This entry gives defect formation energy, maximum shift of a host atom and outward shift of the neighbours for 8 oxygen vacancies. The values come from PBEsol calculations in VASP 6.6.1.

\begin{tabular}{lrrrrr}
\hline
crystal & crystal structure & defect & defect formation energy (eV) & max. shift of a host atom (Å) & mean outward shift of neighbours (Å) \\
\hline
ZrHf2TiO8 & Cmmm & O vacancy (next to 2 Hf and 1 Ti), cell of 23 atoms & 6.7 & 0.161 & -0.05 \\
Al2SiO5 & Pnma & O vacancy (next to 3 Al), cell of 31 atoms & 6.7 & 0.282 & -0.09 \\
ZrO2 & C2/m & O vacancy (site 4 of 4), cell of 35 atoms & 6.4 & 0.092 & 0.00 \\
ZrHf3O8 & Pmm2 & O vacancy (site 3 of 6), cell of 23 atoms & 6.2 & 0.106 & -0.07 \\
NiP2O6 & P-31m & O vacancy, cell of 26 atoms & 5.1 & 0.109 & -0.05 \\
Mg2ZnCuO4 & P-6m2 & O vacancy (next to 3 Cu and 2 Mg), cell of 31 atoms & 2.7 & 0.162 & 0.08 \\
BiSbO4 & Cmmm & O vacancy (2-fold site), cell of 23 atoms & 2.6 & 0.448 & 0.14 \\
CsO2 & I4/mmm & O vacancy, cell of 23 atoms & 0.5 & 0.632 & -0.63 \\
\hline
\end{tabular}

For outward shift of the neighbours, the top value is 0.14 Å, for the O vacancy in BiSbO4. The bottom value is -0.63 Å, for the O vacancy in CsO2. There is no clear link between outward shift of the neighbours and maximum shift of a host atom here. The energies listed assume neutral defects and the pure elements as the source and sink of atoms.